Lattice parameter c, band gap and lattice parameter b across crystals of space group Pmmm that contain oxygen

We calculated lattice parameter c, band gap and lattice parameter b for 6 crystals of space group Pmmm that contain oxygen with r2SCAN+rVV10, using the unnamed plane-wave code. The table gives the results.

```
crystal     c (Å)  band gap (eV)  b (Å)
ZrHfSi2O8    6.56            2.4  6.425
ZrHfSn2O8    6.80            2.8  6.783
ZrHfTi2O8    6.69            2.3  6.658
SrCaHfSnO6   5.74            4.4  5.723
ZrHfGe2O8    6.62            1.9  6.568
SrHfSnPbO6   5.77            3.9  5.759
```

Ordered by lattice parameter b, the crystals fall in exactly the same sequence as ordered by lattice parameter c, without exception. Replacing one element by the next in its group raises the lattice parameter b each time: ZrHfSi2O8 6.425 Å, ZrHfGe2O8 6.568 Å, ZrHfSn2O8 6.783 Å. The lattice parameter b is largest for ZrHfSn2O8, at 6.783 Å, and smallest for SrCaHfSnO6, at 5.723 Å.